**Calculated elastic constant C12, Young's modulus and minimum direct gap for crystals that contain lead**

This table covers 8 crystals that contain lead. Their elastic constant C12, Young's modulus and minimum direct gap come from PBEsol calculations run in the unnamed plane-wave code.

| crystal | structure | C12 (GPa) | Young's modulus (GPa) | minimum direct gap (eV) |
|---|---|---|---|---|
| GePb4Te5 | R-3m | 18.72 | 73.93 | 0.50 |
| Pb2SeS | R-3m | 29.39 | 79.55 | 0.18 |
| PbSb2O6 | R3 | 48.65 | 69.05 | 1.50 |
| Pb3SeS2 | I4/mmm | 59.96 | 80.15 | 0.15 |
| WPbO4 | I4_1/a | 71.45 | 68.70 | 3.28 |
| BaSrHfPbO6 | P4_2/mmc | 112.69 | 205.68 | 1.77 |
| TiSnPb2O6 | Fm-3m | 116.28 | 127.74 | 2.57 |
| ZrAl2PbO6 | P4/mmm | 149.89 | 321.32 | 2.65 |

Crystals with a higher elastic constant C12 mostly have a larger minimum direct gap as well. Pb3SeS2 and GePb4Te5 run against this tendency: Pb3SeS2 has the higher elastic constant C12 (59.96 GPa against 18.72 GPa), yet its minimum direct gap is smaller, 0.15 eV against 0.50 eV. The comparison of TiSnPb2O6 with WPbO4 gives one more exception. Although TiSnPb2O6 has the higher elastic constant C12 (116.28 GPa against 71.45 GPa), its minimum direct gap is smaller than that of WPbO4 (2.57 eV against 3.28 eV).